**Results for point defects in crystals that contain nickel: change in volume per atom and distance to the site's neighbours**

For 14 point defects in crystals that contain nickel, the change in volume per atom and distance to the site's neighbours were computed at the PBEsol level with the unnamed code. The table gives the results.

```
crystal      crystal structure                                                                defect  change in volume (%)  mean distance to neighbours (Å)
Ni5Pd2Pt                P4/mmm                                                                25% Fe                -1.704                            2.531
NiAuSn6Bi2                  C2                                                              16.7% In                -0.555                            3.038
Al4NiPt3                    R3                                            Co-doped, cell of 32 atoms                -0.076                            2.538
ThNi2Ge2                I4/mmm  Ga-doped, +0.75% biaxial strain in the (001) plane, cell of 25 atoms                -0.027                            2.413
Fe2Co3Ni2Pt               Pmmm                                                                25% Mn                 0.374                            2.570
ZrNi2Si2                I4/mmm                                            Cu-doped, cell of 25 atoms                 0.407                            2.295
TaNi5                    F-43m                                            Cu-doped, cell of 24 atoms                 0.412                            2.737
HfNi2Si2                I4/mmm                                            Zn-doped, cell of 25 atoms                 0.618                            2.324
Ni3Pt                     Cmmm                                                              16.7% Cu                 0.896                            2.560
CoNiB                     Ima2                                                              12.5% Mn                 1.032                            2.452
NiCu2Ag                 P2_1/m                                                                25% Li                 1.066                            2.573
VCo4Ni3Si4                  Pm                                                                25% Cu                 2.078                            2.571
FeNi2Ge                 P4/mmm                                                                25% Bi                 5.645                            2.633
Al2NiO4                 spinel                                            Bi-doped, cell of 28 atoms                 5.822                            2.146
```

Sorting the crystals by change in volume per atom gives no recognizable pattern in the distance to the site's neighbours. At the top of the distance to the site's neighbours range stands NiAuSn6Bi2 with 16.7% In with 3.038 Å. At the bottom stands Bi-doped Al2NiO4 with 2.146 Å.